### Computed minimum direct gap, ionisation energy and electron affinity for films with (0001) faces

All values in the table were calculated with r2SCAN+D4 using VASP 6.6.1. They cover the minimum direct gap, ionisation energy and electron affinity of 6 films with (0001) faces. The crystal structures had been relaxed beforehand with PBEsol.

```
crystal      crystal structure    film  minimum direct gap (eV)  ionisation energy (eV)  electron affinity (eV)
Rb3Sb(0001)           P6_3/mmc  22.3 Å                      0.7                     2.1                     1.6
Al2O3(0001)               R-3c   4.3 Å                      4.1                     5.8                     1.8
LaCl3(0001)             P6_3/m   6.5 Å                      4.3                     7.1                     2.8
Si3N4(0001)             P6_3/m   7.3 Å                      2.4                     6.0                     3.6
SiO2(0001)              P3_221   9.1 Å                      4.4                     8.7                     4.4
In2O3(0001)               R-3c   9.7 Å                      2.0                     6.8                     4.8
```

The ionisation energy follows the electron affinity in most cases: a larger electron affinity, a higher ionisation energy. Si3N4(0001) and LaCl3(0001) do not follow this: Si3N4(0001) has the larger electron affinity (3.6 eV against 2.8 eV), but its ionisation energy is lower (6.0 eV against 7.1 eV). The electron affinity ranges from 1.6 eV for Rb3Sb(0001) to 4.8 eV for In2O3(0001).